## Computed elastic constant C33, transverse speed of sound and volume per atom of crystals of space group P4/mmm

Below are the elastic constant C33, transverse speed of sound and volume per atom of 6 crystals of space group P4/mmm. These were computed, not measured. We used PBE+D3 as run in CP2K 2026.2. These calculations did not show whether every crystal here can be made. Some exist only on paper.

```
crystal     C33 (GPa)  transverse speed of sound (km/s)  volume per atom (Å³)
Li4PbSe2I2         36                               1.6                 27.38
BaLi4Se2I2         32                               1.7                 29.55
SrLi4Se2I2         35                               1.8                 27.50
CaLi4Se2I2         37                               1.9                 26.04
NaLaPI             89                               2.5                 29.43
GaAlN2            389                               5.7                  9.02
```

Of all the crystals, GaAlN2 reached the highest transverse speed of sound: 5.7 km/s. Li4PbSe2I2 had the lowest transverse speed of sound: 1.6 km/s. We saw a tendency in the table. Where the transverse speed of sound was higher, the elastic constant C33 was mostly higher too. The tendency failed for BaLi4Se2I2 and Li4PbSe2I2. BaLi4Se2I2 had a higher transverse speed of sound (1.7 km/s against 1.6 km/s). But its elastic constant C33 of 32 GPa was lower than the 36 GPa of Li4PbSe2I2. Down one group of the periodic table, the transverse speed of sound went down step by step: CaLi4Se2I2 1.9 km/s, SrLi4Se2I2 1.8 km/s, BaLi4Se2I2 1.7 km/s.